A table of bulk modulus and Debye temperature for crystals that contain calcium

Using PBEsol in the unnamed code, we calculated the bulk modulus and Debye temperature of 19 crystals that contain calcium, and the results are listed below.

```
crystal	bulk modulus (GPa)	elastic Debye temperature (K)
Cs4Ca4SbAs2P (I4mm)	20.58	165.84
Ca6AuSiN2 (Fm-3m)	60.64	386.85
CaMg5Se6 (Cm)	44.70	212.13
CaI2 (Pnnm)	18.67	140.87
CaCoNiGe2 (I-4m2)	100.67	380.31
SrCaNb2O6 (Fm-3m)	191.24	545.04
Ca2SnO4 (P2_1/c)	39.97	309.91
Ba2Na4SrCaBi4 (C2/m)	26.86	186.51
CaCuAuSn2 (P2/m)	70.27	203.26
SrCaCd4P4 (C2/m)	61.82	313.93
CaLi2 (P6_3/mmc)	16.19	305.10
CaHfN2 (I4_1/amd)	180.98	472.26
Ca2GeO4 (P2_1/c)	74.10	425.17
Ca3SiS (Imma)	41.60	311.04
SrCa2O3 (Immm)	87.57	355.35
SrCa7 (P-6m2)	17.07	219.37
SrCaTa2O6 (P4/mmm)	200.24	436.07
Ca2AsH (P4/mmm)	46.42	393.01
CaZrAl2O6 (P4/mmm)	208.03	834.74
```

The highest bulk modulus in the table belongs to CaZrAl2O6 (208.03 GPa). The lowest bulk modulus belongs to CaLi2 (16.19 GPa). In most cases, the crystals with a higher Debye temperature also show a higher bulk modulus. Exceptions exist. For Ca3SiS, the Debye temperature is 311.04 K and the bulk modulus 41.60 GPa, for CaCuAuSn2 they are 203.26 K and 70.27 GPa, so the Debye temperature of Ca3SiS is higher while its bulk modulus is lower. A further exception is CaLi2 compared with Ba2Na4SrCaBi4. Its Debye temperature is higher, 305.10 K against 186.51 K, but its bulk modulus of 16.19 GPa is lower than the 26.86 GPa of Ba2Na4SrCaBi4.